The table below gives the mean nearest-neighbour distance, energy above the bulk and minimum direct gap of 9 single layers. All values were calculated with PBEsol+D3 in SIESTA 5.4.2.

\begin{tabular}{lrrr}
\hline
crystal & mean nearest-neighbour distance (Å) & energy above the bulk (J/m²) & minimum direct gap (eV) \\
\hline
MgCdCl4 & 2.541 & 0.245 & 4.4 \\
CdCl2 & 2.632 & 0.246 & 4.2 \\
GaTe & 2.550 & 0.338 & 2.0 \\
In2TeSe & 2.737 & 0.376 & 1.2 \\
Ga2TeSe & 2.500 & 0.383 & 1.4 \\
In3Se2S & 2.592 & 0.402 & 1.9 \\
Bi2Te3 & 3.089 & 0.529 & 1.3 \\
ZnSnSe2 & 2.565 & 0.547 & 1.4 \\
BiSbSe3 & 2.864 & 0.552 & 1.1 \\
\hline
\end{tabular}

In most cases, the crystals with a larger minimum direct gap are those with a lower energy above the bulk. One exception is ZnSnSe2. Its minimum direct gap is larger than that of In2TeSe (1.4 eV against 1.2 eV), and still its energy above the bulk, at 0.547 J/m², is higher than that of In2TeSe, at 0.376 J/m². The 5 crystals that contain selenium have a mean energy above the bulk of 0.452 J/m². For the others, the mean is 0.340 J/m². The energy above the bulk ranges from 0.245 J/m² for MgCdCl4 to 0.552 J/m² for BiSbSe3.